Computed shear modulus, minimum optical phonon frequency and longitudinal speed of sound for crystals that contain carbon

Calculated values of the shear modulus, minimum optical phonon frequency and longitudinal speed of sound for 9 crystals that contain carbon are summarized below. The calculations used GFN1-xTB as implemented in tblite.

```
crystal,shear modulus (GPa),min. optical phonon at Γ (cm⁻¹),longitudinal speed of sound (km/s)
Si3Ge2PbC2 (Cmm2),47,40.0,5.512
ZrSi3Ge3C (P3m1),29,34.6,5.601
V4C3 (Cmmm),82,150.2,6.941
Ti4CN3 (Pm-3m),117,210.2,8.588
Ti3CN2 (C2/m),117,117.8,8.633
Ti2CN (P4/mmm),129,225.8,8.990
SiC (Imm2),102,294.1,10.853
SiC (P-6m2),121,194.8,11.224
Si3C5 (P-43m),172,356.2,12.456
```

In general, the longitudinal speed of sound is higher where the minimum optical phonon frequency is higher, with some exceptions. An example that departs from the trend is Ti2CN. Its minimum optical phonon frequency of 225.8 cm⁻¹ lies above the 194.8 cm⁻¹ of SiC (P-6m2), yet its longitudinal speed of sound is lower: 8.990 km/s against 11.224 km/s.